This table collects calculated longitudinal speed of sound and formation energy for 10 crystals that contain bismuth. All values come from MACE-MPA-0 calculations carried out in MACE.

| crystal | structure | longitudinal speed of sound (km/s) | formation energy (eV/atom) |
|---|---|---|---|
| NaBi3 | Cu3Au type | 2.577 | -0.15 |
| NaRu2BiO6 | P4/mmm | 5.590 | -1.16 |
| Li6BiSb | Pmmn | 3.892 | -0.59 |
| KSn2BiO6 | Fm-3m | 6.169 | -1.53 |
| K2AgBi | Cmcm | 2.622 | -0.34 |
| Rb6BiAs | P4/mmm | 2.205 | -0.25 |
| BaBiAsO6 | P312 | 4.610 | -1.70 |
| HgSiBiN | P3m1 | 2.893 | 0.44 |
| TaNbBi2O8 | P2 | 4.338 | -2.32 |
| LaLuBiSb | R3m | 3.344 | -1.03 |

- The longitudinal speed of sound ranges from 2.205 km/s for Rb6BiAs to 6.169 km/s for KSn2BiO6.
- On the whole, the longitudinal speed of sound is lower where the formation energy is higher.
- One exception is NaRu2BiO6: its formation energy of -1.16 eV/atom is higher than the -2.32 eV/atom of TaNbBi2O8, but its longitudinal speed of sound, 5.590 km/s, is higher than that of TaNbBi2O8, 4.338 km/s.
- Among the entries, 4 crystals contain oxygen. Their mean longitudinal speed of sound is 5.177 km/s, while that of the others is 2.922 km/s.

Whether every one of these crystals can actually be made is not shown by such calculations. Some are known only on paper.